In the table that follows, each of 6 crystals that contain platinum is listed with its band gap, volume per atom and effective electron mass, as calculated in SIESTA with WC.

```json
[
  {"crystal": "Ag2PtCl6 (Fm-3m)", "band gap (eV)": 1.068, "volume per atom (Å³)": 21.976, "electron mass (mₑ)": 0.5},
  {"crystal": "Li2PtCl6 (Fm-3m)", "band gap (eV)": 1.327, "volume per atom (Å³)": 22.803, "electron mass (mₑ)": 0.5},
  {"crystal": "Cs2PtCl6 (Fm-3m)", "band gap (eV)": 1.821, "volume per atom (Å³)": 28.878, "electron mass (mₑ)": 0.9},
  {"crystal": "Ca2Pt3O8 (R-3m)", "band gap (eV)": 0.912, "volume per atom (Å³)": 13.173, "electron mass (mₑ)": 1.6},
  {"crystal": "Sr2Pt3O8 (R-3m)", "band gap (eV)": 0.457, "volume per atom (Å³)": 14.254, "electron mass (mₑ)": 2.1},
  {"crystal": "ZnPtF6 (R-3)", "band gap (eV)": 2.089, "volume per atom (Å³)": 12.266, "electron mass (mₑ)": 3.4}
]
```

Among the crystals, 3 contain chlorine. Their mean effective electron mass is 0.6 mₑ, against 2.4 mₑ for the others. The effective electron mass and the volume per atom tend to move in opposite directions: where the effective electron mass is larger, the volume per atom is usually smaller. A case that runs against it is Cs2PtCl6, whose effective electron mass of 0.9 mₑ exceeds the 0.5 mₑ of Ag2PtCl6, while its volume per atom of 28.878 Å³ is larger than the value for Ag2PtCl6, 21.976 Å³.